Listed here are 7 crystals of space group P2/c that contain oxygen with their lattice parameter c, formation energy, lattice parameter b and net spin moment per atom. I obtained every value from PBEsol calculations run in the unnamed code.

| crystal | c (Å) | formation energy (eV/atom) | b (Å) | net moment per atom (μB) |
|---|---|---|---|---|
| DyNbO4 | 5.293 | -3.1689 | 5.4039 | 0.83 |
| CuWO4 | 5.031 | -1.6138 | 5.5242 | 0.17 |
| NbNiO4 | 4.979 | -1.8458 | 5.4485 | 0.17 |
| MnWO4 | 4.966 | -1.9850 | 5.7137 | 0.83 |
| NbFeO4 | 4.960 | -2.0797 | 5.6182 | 0.83 |
| NbMnO4 | 4.950 | -2.2647 | 5.5954 | 0.67 |
| NiWO4 | 4.893 | -1.7090 | 5.6235 | 0.33 |

I find the largest value of lattice parameter c for DyNbO4, 5.293 Å, and the smallest for NiWO4, 4.893 Å. Where the lattice parameter b is larger, the lattice parameter c tends to be smaller. MnWO4 goes against this. Its lattice parameter b is larger than that of NbMnO4 (5.7137 Å against 5.5954 Å), yet its lattice parameter c is larger (4.966 Å against 4.950 Å).